Table of band gap, electron affinity and ionisation energy: sheets that contain selenium

For this table we calculated the band gap, electron affinity and ionisation energy of 9 sheets that contain selenium, using rSCAN as implemented in GPAW. We started from structures that had been relaxed with PBE+D3(BJ).

<table>
<tr><th>crystal</th><th>form</th><th>band gap (eV)</th><th>electron affinity (eV)</th><th>ionisation energy (eV)</th></tr>
<tr><td>MoSeS</td><td>2 layers</td><td>1.32</td><td>4.736</td><td>6.06</td></tr>
<tr><td>ZrHfSe4</td><td>2 layers</td><td>0.61</td><td>5.228</td><td>5.84</td></tr>
<tr><td>PtSnSe4</td><td>single layer</td><td>1.01</td><td>4.801</td><td>5.81</td></tr>
<tr><td>Bi2Se3</td><td>2 layers</td><td>0.73</td><td>5.075</td><td>5.80</td></tr>
<tr><td>Cu2WSe2S2</td><td>2 layers</td><td>1.42</td><td>4.268</td><td>5.68</td></tr>
<tr><td>BiSbTeSe2</td><td>2 layers</td><td>0.75</td><td>4.728</td><td>5.48</td></tr>
<tr><td>WSe2</td><td>single layer</td><td>1.78</td><td>3.546</td><td>5.32</td></tr>
<tr><td>MoSe2</td><td>2 layers</td><td>1.21</td><td>4.096</td><td>5.31</td></tr>
<tr><td>Sb2Te2Se</td><td>single layer</td><td>0.88</td><td>4.192</td><td>5.07</td></tr>
</table>

Looking at electron affinity and band gap side by side, most crystals with a larger electron affinity show a smaller band gap. The trend does not hold for MoSeS and Sb2Te2Se. MoSeS has a larger electron affinity than Sb2Te2Se (4.736 eV and 4.192 eV). Its band gap of 1.32 eV is still larger than the 0.88 eV of Sb2Te2Se.